The table below gives the gap between filled and empty levels, change in volume per atom and distance to the site's neighbours for 9 point defects in crystals that contain tantalum. All values were obtained from HSE06 calculations carried out in the unnamed plane-wave code.

```
crystal    crystal structure                      defect  gap between filled and empty levels (eV)  change in volume (%)  mean distance to neighbours (Å)
YTaO4                   C2/c                    12.5% Mo                                       2.3                  -0.1                           1.8651
LiTaO3                   R3c  Co-doped, cell of 40 atoms                                       0.0                  -1.2                           1.9326
Ta2VO6              P4_2/mnm  Bi-doped, cell of 36 atoms                                       1.2                   1.8                           2.2687
TaGaO4                  P2/c                     6.25% S                                       3.5                   4.7                           2.3071
Ca2Ta2O7               Fd-3m   S-doped, cell of 44 atoms                                       3.2                   2.7                           2.3401
TaNO                  P2_1/c                     6.25% P                                       2.2                   2.3                           2.3645
Sr2TaAlO6              Fm-3m                     8.33% S                                       4.1                   9.3                           2.4063
TaBiO4                   P-1   S-doped, cell of 24 atoms                                       3.6                   4.1                           2.4592
Y3TaO7                  Cmcm  La-doped, cell of 44 atoms                                       5.2                   1.1                           2.5421
```

Among the crystals considered, La-doped Y3TaO7 has the largest distance to the site's neighbours (2.5421 Å), whereas YTaO4 with 12.5% Mo has the smallest distance to the site's neighbours (1.8651 Å). In general, the distance to the site's neighbours increases with the gap between filled and empty levels, so that a larger gap between filled and empty levels mostly goes along with a larger distance to the site's neighbours. This trend is not without exceptions. YTaO4 with 12.5% Mo has a larger gap between filled and empty levels than Bi-doped Ta2VO6 (2.3 eV against 1.2 eV), yet its distance to the site's neighbours is smaller (1.8651 Å against 2.2687 Å). A similar inversion also appears for TaGaO4 with 6.25% S relative to TaNO with 6.25% P: its gap between filled and empty levels is larger (3.5 eV against 2.2 eV), while its distance to the site's neighbours of 2.3071 Å is smaller than the value of 2.3645 Å obtained for TaNO with 6.25% P.